We calculate the maximum atomic spin moment and gap between filled and empty levels of 11 point defects in crystals that contain nitrogen with HSE06 in VASP and collect the values in the table below. The calculations start from structures already relaxed with LDA.

| crystal | crystal structure | defect | max. spin moment of an atom (μB) | gap between filled and empty levels (eV) |
|---|---|---|---|---|
| MgSnN2 | R3m | Mg-on-Sn antisite, cell of 64 atoms | 0.69 | 0.58 |
| Ge3N4 | P31c | N interstitial, cell of 29 atoms | 0.56 | 1.07 |
| GaAl3N4 | P3m1 | Al vacancy (site 3 of 3), cell of 31 atoms | 0.51 | 0.89 |
| NaCNO | R3m | Hg-doped, cell of 32 atoms | 0.45 | 1.04 |
| GaIn2N3 | C2/m | Ga vacancy, +2.25% biaxial strain in the (10-10) plane, cell of 23 atoms | 0.39 | 0.00 |
| ScAl5N6 | R3 | N vacancy (site 2 of 4), cell of 23 atoms | 0.28 | 0.58 |
| BN | – | Si-doped, sheet, cell of 32 atoms | 0.26 | 2.86 |
| Si2GeN4 | Pm | N vacancy (site 2 of 8), cell of 27 atoms | 0.20 | 1.13 |
| Si3Ge3N8 | P-6 | N vacancy (next to 3 Ge), cell of 27 atoms | 0.14 | 0.48 |
| Si3N4 | P31c | N vacancy (site 4 of 4), cell of 27 atoms | 0.12 | 0.00 |
| AlBN2 | – | Si-doped, sheet, cell of 32 atoms | 0.10 | 1.65 |

Across these crystals, the gap between filled and empty levels does not follow the maximum atomic spin moment in any clear way.